## Crystals that contain cobalt and their Fermi velocity and net spin moment per atom

The calculations cover 16 crystals that contain cobalt. They were run with PBE in SIESTA 5.4.2. The table collects the resulting Fermi velocity and net spin moment per atom. The crystal structures were relaxed beforehand with PBEsol.

| crystal | mean Fermi velocity (×10⁵ m/s) | net moment per atom (μB) |
|---|---|---|
| Fe2CoNi (I4/mmm) | 3.051 | 1.818 |
| FeCoNi2 (Cmmm) | 3.241 | 1.429 |
| CoRh (WC type) | 3.594 | 1.199 |
| CoPd (R-3m) | 3.538 | 1.093 |
| Co2NiIr (P3m1) | 2.587 | 1.058 |
| Co2NiCu (P3m1) | 3.629 | 0.938 |
| CoNi2Pt (R-3m) | 3.150 | 0.859 |
| CoNiPdPt (P4mm) | 3.390 | 0.817 |
| CoCu (CsCl type) | 3.226 | 0.732 |
| CoNiCu (P3m1) | 3.099 | 0.730 |
| CoNi2Cu (P3m1) | 2.682 | 0.696 |
| AlCo2Ag (Heusler) | 2.194 | 0.383 |
| AlCoCu (P3m1) | 2.572 | 0.369 |
| MnCo3 (Cu3Au type) | 2.683 | 0.236 |
| CoGe (R-3m) | 3.519 | 0.135 |
| AlGaCoPd (P4mm) | 5.464 | 0.125 |

Of all crystals in the table, Fe2CoNi has the largest net spin moment per atom, at 1.818 μB. The smallest net spin moment per atom belongs to AlGaCoPd, at 0.125 μB. There is no clear tendency linking the Fermi velocity to the net spin moment per atom here.